Using GPAW with PBE, I calculated the ionisation energy, band gap and electron affinity of 8 films with (11-20) faces, and these are the values. The calculations start from structures previously relaxed with r2SCAN.

| crystal | crystal structure | film | ionisation energy (eV) | band gap (eV) | electron affinity (eV) |
|---|---|---|---|---|---|
| NaYS2(11-20) | R-3m | 5.9 Å | 4.52 | 1.7 | 2.86 |
| NaCNO(11-20) | R3m | 5.2 Å | 5.89 | 4.5 | 1.43 |
| MgTe(11-20) | wurtzite | 13.8 Å | 5.89 | 2.6 | 3.31 |
| Si3Ge(11-20) | R3m | 3.9 Å, H-capped | 5.03 | 2.1 | 2.90 |
| Mg2PCl(11-20) | P-6m2 | 11.2 Å | 4.90 | 1.6 | 3.34 |
| SiGe(11-20) | P-6m2 | 7.8 Å, H-capped | 4.75 | 1.5 | 3.25 |
| SiGe3(11-20) | R3m | 4.0 Å, H-capped | 4.83 | 2.2 | 2.62 |
| Pb2SeS(11-20) | R-3m | 4.3 Å | 4.57 | 1.6 | 2.95 |

Of all entries, NaCNO(11-20) shows the largest band gap, at 4.5 eV, while the smallest band gap belongs to SiGe(11-20), at 1.5 eV. In general, where the band gap is larger, the ionisation energy tends to be higher too. One exception is NaYS2(11-20): its band gap is larger than that of SiGe(11-20) (1.7 eV against 1.5 eV), yet its ionisation energy is lower (4.52 eV against 4.75 eV).